## Table of formation energy, mean nearest-neighbour distance and elastic constant C12 for crystals of space group P-6m2

The data set covers 15 crystals of space group P-6m2. For each of them the table gives the formation energy, mean nearest-neighbour distance and elastic constant C12, calculated with rVV10 in the unnamed code.

| crystal | formation energy (eV/atom) | mean nearest-neighbour distance (Å) | C12 (GPa) |
|---|---|---|---|
| AlN | -1.0906 | 1.817 | 228.1 |
| NbRuS4 | -0.7218 | 2.454 | 72.1 |
| NbWS4 | -1.0184 | 2.471 | 59.0 |
| TaSbS4 | -0.5248 | 2.602 | 46.4 |
| NbSbS4 | -0.5386 | 2.607 | 46.0 |
| TiMo3Se8 | -0.6746 | 2.575 | 45.1 |
| NbWSe4 | -0.6170 | 2.605 | 43.4 |
| ReSeS | -0.1823 | 2.494 | 43.3 |
| NbFeTe2Se2 | -0.2169 | 2.656 | 36.7 |
| VSbS4 | -0.3946 | 2.555 | 34.9 |
| NbWTe4 | -0.1632 | 2.804 | 31.2 |
| Ti3WTe8 | -0.3872 | 2.806 | 30.7 |
| WMo3Te8 | -0.1280 | 2.766 | 29.8 |
| W3MoTe8 | -0.0244 | 2.767 | 27.7 |
| GaTlSeS | -0.3533 | 2.590 | 21.3 |

I find the highest elastic constant C12 for AlN (228.1 GPa) and the lowest elastic constant C12 for GaTlSeS (21.3 GPa). I see a tendency for crystals with a higher formation energy to have a lower elastic constant C12, with some exceptions. ReSeS has a higher formation energy than Ti3WTe8 (-0.1823 eV/atom against -0.3872 eV/atom), yet its elastic constant C12 is higher (43.3 GPa against 30.7 GPa). In the series VSbS4 34.9 GPa, NbSbS4 46.0 GPa, TaSbS4 46.4 GPa, only one element changes, moving down a group of the periodic table, and the elastic constant C12 rises at every step.